## Progress table: density and volume per atom of crystals that contain magnesium

The table below lists the density and volume per atom I have calculated so far for 15 crystals that contain magnesium, using MACE-MPA-0 in MACE. The column of mean atomic mass is derived from the formula of each crystal rather than calculated.

| crystal | density (g/cm³) | volume per atom (Å³) | mean atomic mass (u) |
|---|---|---|---|
| CaMg3O4 (Pm-3m) | 3.4 | 11.0 | 22 |
| MgBe3 (P-6m2) | 1.9 | 11.3 | 13 |
| Mg2AgH3O (P4/mmm) | 3.6 | 11.7 | 25 |
| Mg2ZnO3 (P6_3mc) | 3.7 | 12.2 | 27 |
| Mg3CdCu8 (P-4m2) | 6.6 | 14.6 | 58 |
| Mg3Ag (P6_3/mmc) | 3.7 | 20.3 | 45 |
| Mg3ZnS4 (P-6m2) | 2.6 | 21.1 | 33 |
| Mg3SiS (Imma) | 2.0 | 22.0 | 27 |
| MgCd2Se3 (Immm) | 5.9 | 22.8 | 81 |
| MgHg3S4 (P3m1) | 6.0 | 26.1 | 94 |
| MgZnGeSb2 (P-6m2) | 5.0 | 27.2 | 81 |
| MgCdSn2S4 (Amm2) | 3.5 | 29.5 | 63 |
| Mg3Te2Se (P6_3mc) | 3.5 | 32.0 | 68 |
| Mg4Te3Se (I-42m) | 3.6 | 32.2 | 70 |
| MgHg3Te4 (Pm) | 6.5 | 36.5 | 142 |

Of the crystals in the table, MgHg3Te4 has the largest volume per atom (36.5 Å³) and CaMg3O4 the smallest volume per atom (11.0 Å³). As far as I can see, the mean atomic mass tends to follow the volume per atom: where the volume per atom is larger, the mean atomic mass is usually higher too. The trend does not hold for Mg3SiS and Mg3CdCu8. Although the volume per atom of Mg3SiS is larger (22.0 Å³ compared with 14.6 Å³), its mean atomic mass of 27 u is lower than the 58 u of Mg3CdCu8. The same kind of exception appears for MgCdSn2S4 and MgCd2Se3. With 29.5 Å³, the volume per atom of MgCdSn2S4 is larger than the 22.8 Å³ of MgCd2Se3, yet the mean atomic mass of MgCdSn2S4, 63 u, is lower than that of MgCd2Se3, 81 u. For the 3 entries that contain tellurium, I get a mean volume per atom of 33.6 Å³. The other crystals give a mean of 19.1 Å³.